The ionisation energy, minimum direct gap and electron affinity of single layers

With r2SCAN in GPAW, the ionisation energy, minimum direct gap and electron affinity were calculated for 18 single layers. The results are listed in the table. For the structures, an earlier relaxation with PBEsol was used.

```
crystal	ionisation energy (eV)	minimum direct gap (eV)	electron affinity (eV)
TiSnS4	6.6	0.99	6.37
GeSnSe4	6.0	0.65	5.53
HfPtSe4	5.3	0.91	4.93
Sb2Se3	5.5	1.02	4.75
Sc2Te2Se	5.6	1.39	4.71
ZnSnCl6	8.3	3.66	4.64
NaBiCl4	7.8	3.43	4.55
Bi2Te2Se	5.6	1.49	4.42
BaSb2Te4	5.5	1.42	4.39
PtSe2	6.0	1.78	4.38
BiSbTe3	5.3	1.15	4.20
MgBi2Se4	5.3	1.66	4.18
PbSb2Te4	5.2	1.16	4.17
InTe	5.2	2.03	3.67
CaCdCl4	8.4	4.94	3.52
ZnSiCl6	7.9	4.40	3.47
GeSn3O4	5.7	3.27	2.56
YClO	7.6	5.71	1.87
```

Of all entries, the minimum direct gap of YClO is largest (5.71 eV). That of GeSnSe4 is smallest (0.65 eV). In most cases, a larger minimum direct gap goes with a smaller electron affinity. Exceptions may occur. ZnSnCl6 is an exception. Its minimum direct gap is larger than that of PbSb2Te4 (3.66 eV against 1.16 eV). Yet its electron affinity, 4.64 eV, is larger than that of PbSb2Te4, 4.17 eV. The crystals that contain chlorine number 5. A mean minimum direct gap of 4.43 eV is found for them, against 1.46 eV for the rest.